Computed values for films with (010) faces: ionisation energy and surface energy

The ionisation energy and surface energy of 12 films with (010) faces are shown below. They were computed with SIESTA 5.4.2 at the LDA level.

| crystal | crystal structure | film | ionisation energy (eV) | surface energy (J/m²) |
|---|---|---|---|---|
| MgZnO2(010) | Cm | 8.2 Å | 5.774 | 1.63 |
| HfO2(010) | P2_1/c | 7.8 Å | 3.788 | 3.12 |
| LiGaO2(010) | Pna2_1 | 9.6 Å | 6.790 | 1.64 |
| GaAlAs2(010) | Cm | 11.9 Å | 5.311 | 0.81 |
| TaVO5(010) | P2_1/m | 5.6 Å | 7.023 | 0.77 |
| SnSiO4(010) | Cmmm | 12.9 Å | 7.585 | 1.51 |
| Zn2SeS(010) | Pmc2_1 | 6.8 Å | 5.940 | 0.54 |
| ZrHfO4(010) | Pc | 15.1 Å | 7.215 | 2.25 |
| Mg4CdO5(010) | Immm | 4.3 Å | 5.305 | 1.07 |
| SnS(010) | Pnma | 4.0 Å | 5.293 | 0.50 |
| ZnCd2Te2S(010) | Imm2 | 6.5 Å | 5.177 | 0.48 |
| Ga3AsP2(010) | Imm2 | 5.8 Å | 5.210 | 1.04 |

Among these crystals, the ionisation energy is highest for SnSiO4(010) and lowest for HfO2(010). The values are 7.585 eV and 3.788 eV. No clear link between the surface energy and the ionisation energy appears in these data.